For 18 hydrogen interstitials we calculated the density of states near the Fermi level and defect formation energy with r2SCAN in VASP 6.6.1, and the results are in the table below.

| crystal | crystal structure | defect | DOS within 0.4 eV of the Fermi level (states/eV per atom) | defect formation energy (eV) |
|---|---|---|---|---|
| Sr | bcc | H interstitial, cell of 33 atoms | 1.39 | -0.81 |
| Ti3Au | Pm-3n | H interstitial, cell of 33 atoms | 0.93 | -0.68 |
| Fe | bcc | H interstitial, cell of 33 atoms | 0.72 | 0.08 |
| WN | wurtzite | H interstitial, cell of 37 atoms | 0.58 | -0.12 |
| Zr6ZnSb2 | P-62m | H interstitial, cell of 28 atoms | 0.55 | -0.76 |
| TiWMoC2 | R3m | H interstitial, cell of 36 atoms | 0.54 | -0.37 |
| TaMoC2 | P-6m2 | H interstitial, cell of 37 atoms | 0.46 | -0.26 |
| ZrTaSi2 | R-3m | H interstitial, cell of 29 atoms | 0.45 | 0.58 |
| IrO2 | rutile | H interstitial, cell of 25 atoms | 0.44 | 0.06 |
| Y8SbAs3Te4 | R-3m | H interstitial, cell of 33 atoms | 0.34 | 0.04 |
| Zr7HfN8 | C2/m | H interstitial, cell of 33 atoms | 0.31 | 1.32 |
| TaB2 | P6/mmm | H interstitial, cell of 25 atoms | 0.30 | 2.74 |
| Zr3Hf2N5 | C2/m | H interstitial, cell of 31 atoms | 0.30 | 1.26 |
| LaH2 | fluorite | H interstitial, cell of 49 atoms | 0.28 | -0.58 |
| HfTaNbC3 | P3m1 | H interstitial, cell of 25 atoms | 0.25 | 1.58 |
| HfH2 | I4/mmm | H interstitial, cell of 49 atoms | 0.19 | 0.65 |
| ScInTe2 | R3m | H interstitial, cell of 29 atoms | 0.11 | 0.41 |
| Si4GeSn2C5 | P3m1 | H interstitial, cell of 37 atoms | 0.07 | 0.65 |

- There is a rough trend that the density of states near the Fermi level is lower where the defect formation energy is higher.
- The trend breaks for the H interstitial in Fe and the H interstitial in LaH2. The H interstitial in Fe has a defect formation energy of 0.08 eV and the H interstitial in LaH2 one of -0.58 eV, yet the density of states near the Fermi level is 0.72 states/eV per atom for the H interstitial in Fe and 0.28 states/eV per atom for the H interstitial in LaH2, so higher for the H interstitial in Fe.
- Of all crystals in the table, the H interstitial in Sr has the highest density of states near the Fermi level (1.39 states/eV per atom) and the H interstitial in Si4GeSn2C5 the lowest density of states near the Fermi level (0.07 states/eV per atom).

All defects here are neutral. Their energies assume that atoms are exchanged with the pure elements.